## Formation energy and density of states near the Fermi level of crystals that contain tungsten

The formation energy and density of states near the Fermi level shown below for 12 crystals that contain tungsten were calculated with PBE, with every run done in CP2K.

| crystal | formation energy (eV/atom) | DOS within 0.2 eV of the Fermi level (states/eV per atom) |
|---|---|---|
| W2MoSi6 (C2/m) | -0.40 | 0.09 |
| CuWO3 (cubic perovskite) | -1.32 | 0.24 |
| Ta3WC4 (Pm-3m) | -0.52 | 0.35 |
| HfW4C5 (P-6m2) | -0.21 | 0.36 |
| Zr2WC3 (I4/mmm) | -0.56 | 0.36 |
| AlCo2W (P4/mmm) | -0.24 | 0.48 |
| VWO4 (I-4m2) | -2.14 | 0.48 |
| WMo (Ama2) | 0.09 | 0.49 |
| V2WC3 (I4/mmm) | -0.31 | 0.52 |
| CuW (R-3m) | 0.43 | 0.63 |
| ZrWC2 (Pmm2) | -0.09 | 0.77 |
| TaNbW (P3m1) | 0.33 | 0.98 |

In this set, a higher density of states near the Fermi level generally comes with a higher formation energy, although the relation is not strict. VWO4 goes against the trend when set beside W2MoSi6. Its density of states near the Fermi level is higher, 0.48 states/eV per atom against 0.09 states/eV per atom, while its formation energy is lower, -2.14 eV/atom against -0.40 eV/atom. The same kind of exception appears for V2WC3 and HfW4C5. With 0.52 states/eV per atom, V2WC3 has a higher density of states near the Fermi level than HfW4C5, which has 0.36 states/eV per atom. Even so, the formation energy of V2WC3 (-0.31 eV/atom) is lower than that of HfW4C5 (-0.21 eV/atom). The density of states near the Fermi level ranges from 0.09 states/eV per atom for W2MoSi6 to 0.98 states/eV per atom for TaNbW.